## Calculated values of minimum direct gaps for crystals that contain magnesium

For 17 crystals that contain magnesium, we calculated the minimum direct gaps with PBEsol, using SIESTA. The results are given below. The calculations start from structures previously relaxed with PBE. The column of mean atomic mass is determined by the formula, not by the calculations.

| crystal | mean atomic mass (u) | minimum direct gap (eV) |
|---|---|---|
| BaSrMg4Bi4 (P-3m1) | 115.8 | 0.398 |
| Mg3Zn4CdO8 (Pm) | 35.9 | 1.222 |
| MgZn3SnO6 (R3m) | 39.6 | 0.246 |
| MgZnCd2O4 (P3m1) | 47.3 | 0.327 |
| MgWO4 (P2/c) | 45.4 | 3.223 |
| Mg2ZnGeO4 (Amm2) | 31.3 | 1.986 |
| Mg2SiGeO6 (R3) | 24.5 | 4.388 |
| BaCaMg2O4 (P4/mmm) | 36.3 | 0.562 |
| MgZn4GeO6 (P3m1) | 37.9 | 1.085 |
| MgSiP2 (Pna2_1) | 28.6 | 1.859 |
| Mg2ZnHgO4 (Amm2) | 47.3 | 0.705 |
| Mg5ZnO6 (P31m) | 23.6 | 2.795 |
| Mg5Zn2O7 (C2/m) | 26.0 | 2.782 |
| Mg4SiGe3N8 (P1) | 28.5 | 2.570 |
| Mg2SiSnAs4 (C2) | 61.9 | 0.823 |
| MgSiO3 (R3c) | 20.1 | 5.015 |
| Mg6TeSe2S3 (P4/mmm) | 44.0 | 1.798 |

Of the crystals in the table, MgSiO3 has the largest minimum direct gap (5.015 eV) and MgZn3SnO6 the smallest minimum direct gap (0.246 eV). Where the mean atomic mass is higher, the minimum direct gap is usually smaller. MgWO4 departs from this trend. Its mean atomic mass is higher than that of Mg3Zn4CdO8 (45.4 u against 35.9 u), yet its minimum direct gap is larger (3.223 eV against 1.222 eV). Crystals that contain silicon, 5 in number, have a mean minimum direct gap of 2.931 eV, whereas the others have one of 1.427 eV.